This table holds minimum direct gap, mean nearest-neighbour distance, formation energy and density for 7 crystals of three elements, all calculated in VASP at the PBE+D3(BJ) level.

| crystal | minimum direct gap (eV) | mean nearest-neighbour distance (Å) | formation energy (eV/atom) | density (g/cm³) |
|---|---|---|---|---|
| HfGeTe4 (Cmc2_1) | 0.20 | 2.744 | -0.462 | 7.5 |
| AgAuBr2 (P3m1) | 0.30 | 2.755 | -0.167 | 7.3 |
| Cd3HgS4 (Pm) | 0.70 | 2.540 | -0.550 | 5.4 |
| Zr3Se4S2 (P-3m1) | 0.89 | 2.627 | -1.449 | 5.1 |
| VOF3 (P4_1) | 3.05 | 1.729 | -2.592 | 3.2 |
| VOF3 (Pnc2) | 2.18 | 1.777 | -2.491 | 3.0 |
| Ca2BrCl3 (P3m1) | 5.28 | 2.770 | -2.468 | 2.6 |

Crystals with a larger minimum direct gap mostly have a lower density. An exception: VOF3 (P4_1) has a larger minimum direct gap than VOF3 (Pnc2) (3.05 eV, 2.18 eV), while its density of 3.2 g/cm³ is higher than the 3.0 g/cm³ of VOF3 (Pnc2). The highest density in the table belongs to HfGeTe4 (7.5 g/cm³), the lowest to Ca2BrCl3 (2.6 g/cm³).